Density of states near the Fermi level and mean nearest-neighbour distance across films that contain palladium, as calculated

For 17 films that contain palladium, the density of states near the Fermi level and mean nearest-neighbour distance were calculated with PBE in VASP, and the table gathers the results.

```
crystal         crystal structure                     film  DOS within 0.2 eV of the Fermi level (states/eV per atom)  mean nearest-neighbour distance (Å)
PdBi2(110)                   C2/m                    8.2 Å                                                       0.49                                 2.79
AuPdSn2(10-10)              P-3m1                   11.0 Å                                                       0.52                                 2.76
PdPt(100)                    C2/m                    4.6 Å                                                       2.23                                 2.76
Pd3Sn2Bi(100)                   –   9 Å, Bi at the surface                                                       0.54                                 2.72
HfZnPd(110)                     –  10 Å, Zn at the surface                                                       0.36                                 2.71
MgHfPd(110)                     –  10 Å, Mg at the surface                                                       0.63                                 2.69
PdIr4(100)                   C2/m                    4.0 Å                                                       1.86                                 2.62
Fe2PdPt(110)               P4/mmm                    7.7 Å                                                       1.00                                 2.62
ZnPd2(010)                   Pnma                    4.2 Å                                                       0.49                                 2.60
AlPd(001)                   P2_13                    9.8 Å                                                       0.33                                 2.57
Cu3Pd2(111)                     –  10 Å, Pd at the surface                                                       0.40                                 2.56
PdSe2(001)                   Pa-3                    9.3 Å                                                       0.46                                 2.47
PdAs2(001)                   Pa-3                   12.2 Å                                                       0.31                                 2.47
Co4Pd(010)                   Immm                    7.1 Å                                                       1.24                                 2.42
PdRuSi4(11-20)               R-3m                    6.1 Å                                                       0.45                                 2.42
Co2Pd(11-20)            CdI2 type                    3.9 Å                                                       1.21                                 2.40
Ni3PdSiGe(010)             P2_1/m                    5.6 Å                                                       0.62                                 2.37
```

No clear link between density of states near the Fermi level and mean nearest-neighbour distance emerges from these rows. Of all the crystals listed, PdPt(100) has the highest density of states near the Fermi level (2.23 states/eV per atom) and PdAs2(001) the lowest density of states near the Fermi level (0.31 states/eV per atom).